Below are band gaps of 12 crystals that contain titanium. None of the values is measured. They were computed in VASP with HSE06. The geometries are r2SCAN-relaxed. The formula determines the mean atomic mass. No calculation was involved.

```
crystal	structure	band gap (eV)	mean atomic mass (u)
Ti4CrN5	I4/m	0.0	31.3
Mg4HfTiO8	P222_1	5.4	32.3
Ca2TiRuO6	I4/m	0.0	32.5
TiP2S6	Fdd2	2.4	33.6
LuTiSi2O7	C2/c	2.9	35.5
HfTi2VO8	C222	2.5	37.8
ZrHfTiO6	Imm2	3.2	46.0
TiCd2SnO6	R3	3.8	48.7
TiSeS	Pc	1.9	53.0
TiRu	CsCl type	0.0	74.5
Hf2TiSnPb4O12	I4mm	3.5	77.2
TiTa	WC type	0.0	114.4
```

Of the crystals listed, 4 contain hafnium. On average, their band gap is 3.7 eV. For the others it is 1.4 eV. No clear trend links the band gap to the mean atomic mass here.